### Calculated change in volume per atom and distance to the site's neighbours for point defects in crystals that contain gallium

The table gives change in volume per atom and distance to the site's neighbours of 8 point defects in crystals that contain gallium. These are calculated values, obtained with PBE in GPAW 26.7.0.

```
crystal      crystal structure                                          defect  change in volume (%)  mean distance to neighbours (Å)
GaAlAs2                 P4/mmm                      Si-doped, cell of 32 atoms                 -0.15                            2.637
ZrGa2                     Cmmm                                        12.5% Zn                 -0.46                            2.926
AlGa3Sb4                    Pm                      Ge-doped, cell of 32 atoms                  0.62                            2.750
AlGa3Sb3As                P3m1                                        16.7% Se                 -1.75                            2.581
Ga2In2SbAs3               Amm2                                          25% Pb                  2.82                            2.816
GaAs                     I-4m2  3.7% Si, −2% biaxial strain in the (001) plane                  0.31                            2.423
Ga3Te4                   Fd-3m                                        16.7% Zn                 -1.52                            2.684
Ga2CdTe4                   I-4                      Li-doped, cell of 35 atoms                 -1.15                            2.772
```

The change in volume per atom of Ga2In2SbAs3 with 25% Pb is the largest in the set (2.82 %). The change in volume per atom of AlGa3Sb3As with 16.7% Se is the smallest (-1.75 %). Knowing the change in volume per atom of a crystal in this table does not help predict its distance to the site's neighbours.